**Calculated densities, crystals that contain sulfur**

This table holds densities of 18 crystals that contain sulfur. None of it is measured. I calculated everything with rVV10 in the unnamed code. I took the mean atomic mass from the formula, not from the calculations.

```
crystal        structure  density (g/cm³)  mean atomic mass (u)
ReMoTe3S            P3m1             8.05                 116.2
WMoTe3S             P3m1             7.90                 115.8
Re2TeSe2S           P3m1             8.87                 115.0
ReWTe2S2            P3m1             8.59                 114.9
Bi2Sb2Te3S3           Pm             6.17                 114.0
Ta3WSe6S2           P3m1             8.01                 105.4
AlGa2Au3Se3S3         Cm             6.48                  90.9
Zr3Se5S               R3             5.05                  77.8
ZrHfS4              P2/m             4.81                  66.3
Sn3SeS5               R3             4.54                  66.2
Si4Se7S             P3m1             4.41                  58.1
CrSBr               Pmmn             4.03                  54.7
GeS                 Pnma             3.91                  52.3
NbS2                Cmcm             4.30                  52.3
ZnS            rock salt             4.75                  48.7
Ga2S3               R-3m             3.99                  47.1
CrS2               P-3m1             3.63                  38.7
H2C10SO2F4           P-1             1.99                  13.8
```

A higher density tends to go with a higher mean atomic mass, though not in every case. ZnS and CrSBr go against this. ZnS has the higher density (4.75 g/cm³ against 4.03 g/cm³), yet its mean atomic mass is lower: 48.7 u against 54.7 u. More room per atom explains the result. CrSBr has heavier atoms than ZnS, but a volume per atom of 22.513 Å³ against 17.036 Å³ makes it the less dense of the two. Re2TeSe2S and ReMoTe3S break the tendency too. Re2TeSe2S has the higher density (8.87 g/cm³ against 8.05 g/cm³), yet its mean atomic mass is lower (115.0 u against 116.2 u). The heavier atoms of ReMoTe3S do not make it the denser of the two. Its volume per atom is 23.959 Å³, compared with 21.519 Å³ for Re2TeSe2S, and this larger volume is what lowers its density.